**Calculated effective electron mass and minimum direct gap of crystals of four elements**

Below are calculated values for 9 crystals of four elements. The table gives the effective electron mass and minimum direct gap, computed with r2SCAN in the unnamed code. Before these calculations, the structures had been relaxed with r2SCAN+rVV10. Unlike the other columns, the mean atomic mass was not calculated. It is taken from the formula. Not every crystal here is known to exist. Some are only hypothetical, and the calculations cannot tell which can be made.

<table>
<tr><th>crystal</th><th>mean atomic mass (u)</th><th>electron mass (mₑ)</th><th>minimum direct gap (eV)</th></tr>
<tr><td>WMo3Te6Se2 (P3m1)</td><td>116</td><td>0.784</td><td>0.366</td></tr>
<tr><td>MgZnSn2O4 (P4mm)</td><td>49</td><td>0.370</td><td>1.751</td></tr>
<tr><td>PtSn2Se3S3 (Cm)</td><td>85</td><td>0.761</td><td>1.455</td></tr>
<tr><td>YPbPI2 (P-6m2)</td><td>116</td><td>1.106</td><td>1.129</td></tr>
<tr><td>CaZnSn2O4 (P4mm)</td><td>51</td><td>0.700</td><td>2.040</td></tr>
<tr><td>ScPbPI2 (P-6m2)</td><td>107</td><td>0.902</td><td>1.167</td></tr>
<tr><td>Sc3BiTe2Se4 (Cm)</td><td>91</td><td>0.676</td><td>1.165</td></tr>
<tr><td>Bi4Sb2Te8S (C2/m)</td><td>142</td><td>0.126</td><td>0.443</td></tr>
<tr><td>ZnCdSn2O4 (P4mm)</td><td>60</td><td>0.381</td><td>1.369</td></tr>
</table>

The minimum direct gap is largest for CaZnSn2O4 (2.040 eV) and smallest for WMo3Te6Se2 (0.366 eV). In general, a higher mean atomic mass goes with a smaller minimum direct gap. An exception to the trend: PtSn2Se3S3 has a higher mean atomic mass than ZnCdSn2O4 (85 u against 60 u), but a larger minimum direct gap (1.455 eV against 1.369 eV). The 3 crystals that contain tellurium have a mean minimum direct gap of 0.658 eV. The others have a mean of 1.485 eV.